Overview of the density of states near the Fermi level and substitution energy of indium-doped crystals that contain sulfur

The table below lists the density of states near the Fermi level and substitution energy of 7 indium-doped crystals that contain sulfur, which I calculated with PBEsol in VASP 6.6.1.

| crystal | crystal structure | defect | DOS within 0.4 eV of the Fermi level (states/eV per atom) | substitution energy (eV) |
|---|---|---|---|---|
| Cd3GeS4 | R3m | In-doped, cell of 32 atoms | 0.089 | -0.488 |
| Cu2GeS3 | Imm2 | In-doped, cell of 30 atoms | 0.237 | -0.486 |
| Hg2TeS | R3m | In-doped, cell of 28 atoms | 0.102 | -0.511 |
| Ti2CuS4 | spinel | In-doped, cell of 28 atoms | 0.561 | 0.638 |
| Co2NiS4 | spinel | In-doped, cell of 28 atoms | 0.505 | 0.953 |
| NbSnS2 | P6_3/mmc | In-doped, cell of 32 atoms | 0.360 | 0.050 |
| ReMoTe2S2 | Imm2 | In-doped, cell of 24 atoms | 0.388 | 1.508 |

As a rule, though with some exceptions, I find a higher density of states near the Fermi level for crystals whose substitution energy is higher. The tendency does not hold for In-doped ReMoTe2S2 and In-doped Ti2CuS4. The substitution energy of In-doped ReMoTe2S2 is higher (1.508 eV, against 0.638 eV for In-doped Ti2CuS4). Its density of states near the Fermi level is lower (0.388 states/eV per atom, against 0.561 states/eV per atom). I obtain the highest substitution energy for In-doped ReMoTe2S2, with 1.508 eV, and the lowest for In-doped Hg2TeS, with -0.511 eV.